## Computed electron affinity and minimum direct gap, films with (11-20) faces

GPAW 26.7.0 was used with PBEsol to calculate the electron affinity and minimum direct gap of the 11 films with (11-20) faces tabulated below. The crystal structures had been relaxed beforehand with r2SCAN, not with the method used for these calculations.

| crystal | crystal structure | film | electron affinity (eV) | minimum direct gap (eV) |
|---|---|---|---|---|
| LaCuO2(11-20) | R-3m | 9.6 Å | 1.5 | 1.9 |
| AlP(11-20) | wurtzite | 15.4 Å | 3.7 | 1.9 |
| ZnBeCdSe3(11-20) | P3m1 | 7.9 Å | 3.9 | 2.0 |
| Si3Ge2SnC2(11-20) | P3m1 | 9.0 Å | 4.6 | 0.2 |
| Hg2SeS(11-20) | P3m1 | 6.4 Å | 4.6 | 1.1 |
| Mg2TeSe(11-20) | – | 8 Å, Te at the surface | 3.4 | 2.7 |
| GaInAs2(11-20) | P3m1 | 8.3 Å | 3.8 | 1.3 |
| MgZnO2(11-20) | P3m1 | 4.9 Å | 3.5 | 2.2 |
| ZnHgSeS(11-20) | R3m | 6.0 Å | 4.3 | 1.4 |
| Sc2BiP(11-20) | P6_3/mmc | 3.8 Å | 4.8 | 0.6 |
| AlInAsP(11-20) | P3m1 | 6.2 Å | 4.3 | 1.4 |

The values of minimum direct gap span from 0.2 eV (Si3Ge2SnC2(11-20)) up to 2.7 eV (Mg2TeSe(11-20)). There is a broad tendency for a larger electron affinity to go with a smaller minimum direct gap. MgZnO2(11-20) and LaCuO2(11-20) go against this tendency. The electron affinity of MgZnO2(11-20) is larger (3.5 eV compared with 1.5 eV), but its minimum direct gap, at 2.2 eV, is larger than the 1.9 eV of LaCuO2(11-20).